### Crystals that contain nickel and their bulk modulus, minimum optical phonon frequency and Young's modulus

I ran 16 crystals that contain nickel through MACE 0.3.16 at the MACE-MPA-0 level. The table gives their bulk modulus, minimum optical phonon frequency and Young's modulus.

| crystal | structure | bulk modulus (GPa) | min. optical phonon at Γ (cm⁻¹) | Young's modulus (GPa) |
|---|---|---|---|---|
| Ti3Ni3Si2Ge | P-6 | 167.02 | 118.58 | 204.69 |
| Nb2NiIrSi2 | R-3m | 134.45 | 83.65 | 111.85 |
| FeNi7 | Fm-3m | 206.78 | 133.83 | 250.36 |
| Ni3Sn2Sb2 | Cm | 95.72 | 84.81 | 113.11 |
| Fe2NiPt | Pmmm | 188.87 | 118.13 | 206.75 |
| NiSn3P4 | I-42m | 67.92 | 64.24 | 43.04 |
| Ti2Ni2SiGe | P2_1/m | 161.18 | 101.14 | 204.88 |
| Ti2MnAl2FeNi2 | P-4m2 | 148.11 | 136.53 | 201.49 |
| Al2NiW | Heusler | 185.10 | 157.45 | 114.66 |
| Al10Ni3PtRh | Pm | 124.78 | 37.08 | 147.62 |
| MnCoNi6 | Pmm2 | 185.80 | 126.60 | 216.39 |
| BaNi2AsP | P4mm | 81.90 | 94.68 | 105.60 |
| Ta4NiRu | I422 | 230.39 | 49.62 | 174.81 |
| CoNiB2 | C2/m | 254.32 | 163.09 | 296.71 |
| TiCo2Ni | P4/mmm | 214.68 | 173.92 | 292.20 |
| Ti4Ni3PdSi4 | Pm | 161.28 | 120.80 | 215.75 |

Al10Ni3PtRh has the lowest minimum optical phonon frequency here, 37.08 cm⁻¹. At the other end is TiCo2Ni, with 173.92 cm⁻¹. Young's modulus and minimum optical phonon frequency tend to go together. Where the Young's modulus is higher, the minimum optical phonon frequency is usually higher too.

It doesn't hold for every pair. Fe2NiPt has a Young's modulus of 206.75 GPa and Al2NiW one of 114.66 GPa. Still, the minimum optical phonon frequency of Fe2NiPt (118.13 cm⁻¹) is lower than that of Al2NiW (157.45 cm⁻¹). Ni3Sn2Sb2 and Al2NiW are close in Young's modulus (113.11 GPa, 114.66 GPa) but not in minimum optical phonon frequency (84.81 cm⁻¹, 157.45 cm⁻¹). Of these crystals, 3 contain cobalt. Their mean minimum optical phonon frequency is 154.54 cm⁻¹, against 100.04 cm⁻¹ for the rest.